Lattice parameter a and density across crystals of the CsCl type that contain gold

For 9 crystals of the CsCl type that contain gold I calculated the lattice parameter a and density with PBEsol, using GPAW 26.7.0. The results are in the table below. Mean atomic masses are not from the calculations but from the formulas.

```
crystal	a (Å)	mean atomic mass (u)	density (g/cm³)
CuAu	3.06	130.3	15.03
AuIr	3.15	194.6	20.62
InAu	3.42	155.9	12.94
LiAu	3.09	102.0	11.51
RbAu	4.03	141.2	7.17
CdAu	3.32	154.7	14.06
CsAu	4.17	164.9	7.53
AuSn	3.48	157.8	12.39
AuPd	3.17	151.7	15.77
```

Sorting by density puts the crystals roughly, but not exactly, in order of falling lattice parameter a. One case against the trend: for CdAu the density is 14.06 g/cm³ and the lattice parameter a is 3.32 Å, for LiAu the density is 11.51 g/cm³ and the lattice parameter a is 3.09 Å. The higher density here comes with the larger lattice parameter a. AuIr and CuAu likewise do not fit. Of the two, AuIr has the higher density, 20.62 g/cm³ as opposed to 15.03 g/cm³, yet I get a lattice parameter a of 3.15 Å for AuIr, which is larger than the 3.06 Å of CuAu. Lattice parameter a ranges from 3.06 Å for CuAu up to 4.17 Å for CsAu.